# Table of band gaps for crystals of space group R-3

The band gaps listed here for 13 crystals of space group R-3 are calculated values (WC, Quantum ESPRESSO). Relaxation of the structures had been done earlier, with PBE. The mean atomic mass is taken from the formula, not computed.

| crystal | mean atomic mass (u) | band gap (eV) |
|---|---|---|
| ScNbS3 | 46.81 | 0.00 |
| Li8HfO6 | 22.00 | 5.36 |
| Li8TiO6 | 13.29 | 3.36 |
| MgTiO3 | 24.03 | 3.55 |
| LiNbO3 | 29.57 | 3.93 |
| MnCoO3 | 32.37 | 0.00 |
| La2CrFeO6 | 48.17 | 0.00 |
| Ba2LaRuO6 | 61.06 | 0.24 |
| Li8ZrO6 | 16.18 | 4.86 |
| ScNbTe3 | 104.13 | 0.00 |
| ScNbSe3 | 74.96 | 0.00 |
| La3ScO6 | 55.77 | 3.92 |
| TiGeO3 | 33.70 | 1.47 |

On the whole, the band gap is smaller for crystals whose mean atomic mass is higher. Not every pair fits. Although the mean atomic mass of La3ScO6 is higher than that of MnCoO3 (55.77 u, 32.37 u), its band gap, 3.92 eV, is larger than the 0.00 eV of MnCoO3. Mean band gap: 4.38 eV for the 4 crystals that contain lithium, 1.02 eV for the remaining ones. The band gap increases at each step down the group: Li8TiO6 3.36 eV, Li8ZrO6 4.86 eV, Li8HfO6 5.36 eV.

As a rule, WC underestimates band gaps compared with measurement.